Calculated minimum direct gap, electron affinity and ionisation energy for films with (100) faces

I ran PBE0@PBE calculations in GPAW for 10 films with (100) faces. The table gives their minimum direct gap, electron affinity and ionisation energy. The structures were not relaxed with the method used here. That step was done with PBE.

| crystal | crystal structure | film | minimum direct gap (eV) | electron affinity (eV) | ionisation energy (eV) |
|---|---|---|---|---|---|
| SrZnPF(100) | P4/nmm | 4.0 Å | 2.81 | 2.6 | 5.386 |
| Ba4In2Te2S5(100) | P4/mbm | 4.2 Å | 3.31 | 2.3 | 5.534 |
| Al3Ga2As2P3(100) | Imm2 | 5.9 Å | 1.93 | 4.5 | 6.237 |
| Cd3TeSeS(100) | Imm2 | 8.9 Å | 2.55 | 3.8 | 6.333 |
| Si2CN4(100) | Aea2 | 8.3 Å | 5.85 | 2.0 | 7.767 |
| NbSi2BiO8(100) | I-4m2 | 6.9 Å | 4.49 | 3.5 | 7.925 |
| SiGeN2O(100) | P2_1 | 4.8 Å | 4.94 | 3.4 | 8.220 |
| SiO2(100) | P4_12_12 | 12.7 Å | 5.04 | 3.7 | 8.693 |
| Ga2O3(100) | C2/m | 12.1 Å | 4.41 | 4.4 | 8.788 |
| ZrO2(100) | Pca2_1 | 5.3 Å | 6.38 | 2.5 | 8.893 |

Crystals with a higher ionisation energy mostly have a larger minimum direct gap as well. It is a tendency, not a strict rule. Ga2O3(100) and Si2CN4(100) go against this. Ga2O3(100) has the higher ionisation energy, 8.788 eV against 7.767 eV. Yet its minimum direct gap is smaller, 4.41 eV against 5.85 eV. The minimum direct gap ranges from 1.93 eV for Al3Ga2As2P3(100) to 6.38 eV for ZrO2(100). Ga2O3(100) has an ionisation energy of 8.788 eV and ZrO2(100) one of 8.893 eV, nearly the same. The minimum direct gap is 4.41 eV for Ga2O3(100) but 6.38 eV for ZrO2(100).